# Calculated maximum shift of a host atom, defect formation energy and outward shift of the neighbours for sulfur vacancies

The following 9 sulfur vacancies were calculated with SevenNet-0 in SevenNet 0.13.0, and the table reports their maximum shift of a host atom, defect formation energy and outward shift of the neighbours.

| crystal | crystal structure | defect | max. shift of a host atom (Å) | defect formation energy (eV) | mean outward shift of neighbours (Å) |
|---|---|---|---|---|---|
| CdHgS2 | R3m | S vacancy (next to 1 Cd and 3 Hg), cell of 27 atoms | 0.72 | 1.5 | −0.349 |
| Zn2Cd2HgS5 | R3m | S vacancy (next to 3 Cd and 1 Zn), cell of 29 atoms | 0.39 | 2.5 | −0.168 |
| Al2SeS | – | S vacancy, sheet, cell of 35 atoms | 0.30 | 2.6 | −0.150 |
| Mg5ZnS6 | Cmmm | S vacancy (site 2 of 4), cell of 23 atoms | 1.29 | 2.8 | −0.066 |
| WMoS4 | – | S vacancy (next to 1 Mo and 2 W), sheet, cell of 35 atoms | 0.09 | 2.7 | −0.001 |
| MgZn2SeS2 | P3m1 | S vacancy (next to 4 Zn), cell of 23 atoms | 0.68 | 3.7 | 0.000 |
| V3S4 | P6_3/m | S vacancy (6-fold site), cell of 27 atoms | 0.07 | 2.7 | 0.031 |
| PtS2 | – | S vacancy, sheet, cell of 35 atoms | 0.12 | 0.3 | 0.110 |
| Cd2SeS | R-3m | S vacancy, cell of 27 atoms | 0.19 | 1.4 | 0.184 |

Among the crystals listed, the S vacancy in MgZn2SeS2 has the highest defect formation energy, at 3.7 eV, while the S vacancy in PtS2 has the lowest, at 0.3 eV. Within this table, knowing the defect formation energy of a crystal gives little indication of its maximum shift of a host atom. The defects are neutral, and their energies refer to atoms exchanged with the pure elements.